Listed: mean nearest-neighbour distance, formation energy and band gap of 12 crystals of space group P3m1 that contain tellurium. All values were calculated with r2SCAN in VASP 6.6.1.

<table>
<tr><th>crystal</th><th>mean nearest-neighbour distance (Å)</th><th>formation energy (eV/atom)</th><th>band gap (eV)</th></tr>
<tr><td>Zn6TeSeS4</td><td>2.3660</td><td>−0.84</td><td>0.7</td></tr>
<tr><td>Zn3HgTe2S2</td><td>2.4754</td><td>−0.52</td><td>0.0</td></tr>
<tr><td>MgZn2BeTe4</td><td>2.5967</td><td>−0.61</td><td>2.2</td></tr>
<tr><td>PdTeSe</td><td>2.6175</td><td>−0.33</td><td>0.0</td></tr>
<tr><td>Cd5HgTe3S3</td><td>2.6259</td><td>−0.54</td><td>0.0</td></tr>
<tr><td>ZnHg2PbTe2S2</td><td>2.6399</td><td>−0.30</td><td>0.2</td></tr>
<tr><td>Ge3TeSeS</td><td>2.6536</td><td>−0.10</td><td>0.6</td></tr>
<tr><td>Cd4Hg2TeSe5</td><td>2.6837</td><td>−0.55</td><td>0.0</td></tr>
<tr><td>Ge5SnTeSe5</td><td>2.6963</td><td>−0.18</td><td>0.4</td></tr>
<tr><td>GaAgTe2</td><td>2.7574</td><td>−0.14</td><td>0.0</td></tr>
<tr><td>Hg3Te2Se</td><td>2.7658</td><td>−0.19</td><td>0.0</td></tr>
<tr><td>In5Tl3Te4</td><td>3.1330</td><td>−0.30</td><td>0.0</td></tr>
</table>

Crystals with a larger mean nearest-neighbour distance mostly have a higher formation energy as well. An exception is In5Tl3Te4: its mean nearest-neighbour distance is larger than that of Ge3TeSeS (3.1330 Å against 2.6536 Å), yet its formation energy is lower (−0.30 eV/atom against −0.10 eV/atom). Cd4Hg2TeSe5 and PdTeSe likewise depart from the tendency. The mean nearest-neighbour distance of Cd4Hg2TeSe5 is larger (2.6837 Å against 2.6175 Å), but its formation energy, at −0.55 eV/atom, is lower than the −0.33 eV/atom of PdTeSe. Of all entries, the mean nearest-neighbour distance is largest for In5Tl3Te4, at 3.1330 Å, and smallest for Zn6TeSeS4, at 2.3660 Å.